### Computed elastic constant C44, longitudinal speed of sound and lattice parameter c of crystals of space group R-3c that contain oxygen

Each row is one of 7 crystals of space group R-3c that contain oxygen. The columns give the elastic constant C44, longitudinal speed of sound and lattice parameter c. These are calculated values, obtained with PET-MAD-S 1.6 in UPET 0.3.1.

| crystal | C44 (GPa) | longitudinal speed of sound (km/s) | c (Å) |
|---|---|---|---|
| Al2O3 | 141.2 | 10.61 | 12.9934 |
| MgGeO3 | 56.9 | 6.70 | 14.3603 |
| SeO3 | 208.5 | 7.91 | 12.2011 |
| WO3 | 40.5 | 4.19 | 13.1580 |
| SO3 | 283.4 | 10.82 | 11.3326 |
| MgSiO3 | 46.2 | 7.83 | 14.6117 |
| TeO3 | 168.4 | 6.39 | 13.1573 |

The highest longitudinal speed of sound belongs to SO3 (10.82 km/s). The lowest longitudinal speed of sound belongs to WO3 (4.19 km/s). As a rule of thumb, a higher longitudinal speed of sound comes with a higher elastic constant C44 in this table. Some crystals do not follow it.

Compare MgSiO3 and TeO3. MgSiO3 has the higher longitudinal speed of sound, 7.83 km/s against 6.39 km/s. But its elastic constant C44 is lower, 46.2 GPa against 168.4 GPa. Replacing one element by the next one down its group lowers the longitudinal speed of sound each time: SO3 10.82 km/s, SeO3 7.91 km/s, TeO3 6.39 km/s. Al2O3 and SO3 have nearly the same longitudinal speed of sound (10.61 km/s and 10.82 km/s). Their elastic constant C44 differs clearly: 141.2 GPa against 283.4 GPa.